A table of calculated refractive index, density and lattice parameter c for crystals of space group Cc that contain tellurium

Using the unnamed code and r2SCAN, we determined the refractive index, density and lattice parameter c of 6 crystals of space group Cc that contain tellurium. The table summarizes these results.

| crystal | long-wavelength refractive index | density (g/cm³) | c (Å) |
|---|---|---|---|
| Ca2MgTe3 | 2.064 | 3.33 | 8.2918 |
| AlGaTeS2 | 2.341 | 3.70 | 7.1558 |
| GaInTeS2 | 2.375 | 4.29 | 7.2285 |
| MgZnTeSe | 2.402 | 4.45 | 7.3441 |
| Ga2TeSeS | 2.464 | 4.55 | 7.2162 |
| ZnBeCdTe3 | 2.736 | 5.55 | 7.4774 |

The refractive index ranged from 2.064 for Ca2MgTe3 to 2.736 for ZnBeCdTe3. The order of the crystals by refractive index matched their order by density without exception. Whether every crystal considered here can be synthesised was not addressed by these calculations, and some of them are known only in theory.